Point defects in crystals that contain boron: calculated maximum shift of a host atom and defect formation energy

Listed below are the calculated maximum shift of a host atom and defect formation energy of 15 point defects in crystals that contain boron. All values come from PET-OMat-S calculations carried out in UPET 0.3.1.

| crystal | crystal structure | defect | max. shift of a host atom (Å) | defect formation energy (eV) |
|---|---|---|---|---|
| Li3BS3 | Pnma | Li vacancy (site 2 of 2), cell of 27 atoms | 0.1 | 2.8 |
| MgBC | P-6m2 | C-on-B antisite, cell of 36 atoms | 0.1 | 2.4 |
| MnB2 | P6/mmm | C interstitial, cell of 25 atoms | 0.4 | 4.6 |
| BAs | zinc blende | B-on-As antisite, cell of 32 atoms | 0.3 | 2.1 |
| LaNi2B2C | I4/mmm | B vacancy, cell of 29 atoms | 0.2 | 2.8 |
| Ti2SnB | P6_3/mmc | Ti interstitial, cell of 33 atoms | 0.7 | 4.2 |
| AlMoB | Cmcm | Al vacancy, cell of 29 atoms | 0.2 | 1.3 |
| GaBSb2 | R3m | Ga-on-B antisite, cell of 28 atoms | 0.3 | -1.6 |
| Mg3BN3 | P4/mmm | Mg vacancy (4-fold site), cell of 55 atoms | 0.1 | 4.1 |
| SnPbB2O6 | R-3 | Pb-on-Sn antisite, cell of 40 atoms | 0.1 | 2.6 |
| B2PN | Cm | B vacancy (site 2 of 6), cell of 23 atoms | 0.3 | 1.9 |
| TiNbB4 | P6/mmm | Nb-on-Ti antisite, cell of 54 atoms | 0.0 | 1.1 |
| Fe2B | I4/mcm | B vacancy, cell of 23 atoms | 0.1 | 1.5 |
| Cu4BN2Cl | P4/mmm | Cl-on-N antisite, cell of 32 atoms | 0.6 | 2.0 |
| MgAl3B8 | Pmmm | B vacancy (site 3 of 3), cell of 47 atoms | 0.1 | 2.4 |

The highest defect formation energy in the table belongs to the C interstitial in MnB2, at 4.6 eV, and the lowest to the Ga-on-B antisite in GaBSb2, at -1.6 eV. No clear connection between the defect formation energy and the maximum shift of a host atom can be seen among these crystals. Each defect is taken to be neutral, and its energy is referred to the pure elements as the source and sink of atoms.